## Computed values of maximum gap near the Fermi level and maximum atomic spin moment for point defects in crystals that contain oxygen

The table lists the maximum gap near the Fermi level and maximum atomic spin moment of 17 point defects in crystals that contain oxygen, calculated with AM05 in SIESTA 5.4.2. The structures used here had been relaxed previously with a separate method, r2SCAN.

| crystal | crystal structure | defect | max. gap near the Fermi level (eV) | max. spin moment of an atom (μB) |
|---|---|---|---|---|
| WMoO6 | P4cc | N-doped, cell of 32 atoms | 0.299 | 0.62 |
| Na2NiO2 | Immm | Na-on-Ni antisite, cell of 35 atoms | 0.632 | 0.17 |
| MnAlO3 | P-1 | Zn-doped, cell of 30 atoms | 0.872 | 3.55 |
| Mg2ZnO3 | P2/m | Au-doped, cell of 48 atoms | 0.941 | 0.43 |
| LaInCu2O4 | C2/m | Hg-doped, cell of 32 atoms | 1.333 | 0.13 |
| Ga2O3 | C2/m | Ga vacancy (6-fold site), cell of 29 atoms | 2.183 | 0.65 |
| MgO | rock salt | H interstitial, cell of 33 atoms | 2.317 | 0.46 |
| MgMoO4 | P2/c | Ta-doped, cell of 24 atoms | 2.477 | 0.19 |
| MgZnSiO4 | Cm | B-doped, cell of 28 atoms | 2.647 | 0.32 |
| SrSnO3 | R-3 | Al-doped, cell of 30 atoms | 2.816 | 0.16 |
| HfO2 | Pca2_1 | La-doped, cell of 24 atoms | 3.950 | 0.42 |
| Hf2SiGeO8 | I-4 | La-doped, cell of 24 atoms | 4.037 | 0.18 |
| Li2PNO2 | Cmc2_1 | 12.5% C | 4.324 | 0.65 |
| CaCO3 | R-3c | F-doped, cell of 40 atoms | 4.428 | 0.55 |
| Al5HO8 | P6_3mc | Zn-doped, cell of 28 atoms | 4.485 | 0.22 |
| Al2O3 | Pbcn | Zn-doped, cell of 40 atoms | 5.052 | 0.17 |
| YAlO3 | Pnma | Al vacancy, cell of 39 atoms | 5.414 | 0.43 |

The largest and smallest values of the maximum atomic spin moment are those of Zn-doped MnAlO3 (3.55 μB) and Hg-doped LaInCu2O4 (0.13 μB). For these crystals, the maximum atomic spin moment and the maximum gap near the Fermi level appear unrelated. For the 4 crystals that contain aluminium, the maximum atomic spin moment averages 1.09 μB. The remaining crystals average 0.38 μB.